# Sheets that contain tellurium: calculated band gap, mean nearest-neighbour distance and density of states near the Fermi level

The band gap, mean nearest-neighbour distance and density of states near the Fermi level given below for 12 sheets that contain tellurium come from calculations with r2SCAN+D3(BJ) in VASP 6.6.1.

```
crystal	form	band gap (eV)	mean nearest-neighbour distance (Å)	DOS within 0.2 eV of the Fermi level (states/eV per atom)
TaTeS	single layer	0.000	2.579	0.95
Cu2TeS	4 layers	0.000	2.358	0.65
TiMoTe4	2 layers	0.000	2.733	0.60
PdPtTeS	single layer	0.000	2.460	0.59
GeTeSe	4 layers	0.000	2.652	0.52
Ti2PTe2	parallel, Te over Te	0.000	2.592	0.40
TiTe2	2 layers	0.000	2.764	0.39
SnTeS	2 layers	0.000	2.727	0.25
MoTe2	2 layers	0.000	2.733	0.20
TiSnTe2Se2	2 layers	0.000	2.664	0.20
HfTe2	3 layers	0.000	2.879	0.16
ZrHfTe2Se2	single layer	0.000	2.742	0.11
```

The density of states near the Fermi level tends to run against the mean nearest-neighbour distance, being lower for most crystals whose mean nearest-neighbour distance is larger. TiMoTe4 and Ti2PTe2 go against this tendency: with a mean nearest-neighbour distance of 2.733 Å, TiMoTe4 exceeds Ti2PTe2 (2.592 Å) in this respect, yet its density of states near the Fermi level, 0.60 states/eV per atom, is higher than that of Ti2PTe2, 0.40 states/eV per atom.